# Crystals of space group P3m1, calculated net spin moments per atom

The following table contains calculated net spin moments per atom for 8 crystals of space group P3m1. The calculations used PBE as implemented in Quantum ESPRESSO. The crystal structures were relaxed beforehand with PBEsol, a different method from the one used for these values. Values of the mean atomic mass were not calculated but follow from the composition stated in the formula.

```
crystal,mean atomic mass (u),net moment per atom (μB)
ZnCoTeO,67.0,0.6
Co2NiIr,92.2,1.1
Zn2Co2TeSeO2,60.9,0.7
MnWAsP,86.2,0.5
Co2NiRu,69.4,0.8
Co3NiSiPb,78.5,0.4
FeCo2Ni,58.1,0.0
Co8NiRu,63.1,1.3
```

Of the crystals listed, Co8NiRu has the largest net spin moment per atom (1.3 μB) and FeCo2Ni the smallest (0.0 μB). The net spin moment per atom does not vary in any consistent way with the mean atomic mass among these crystals.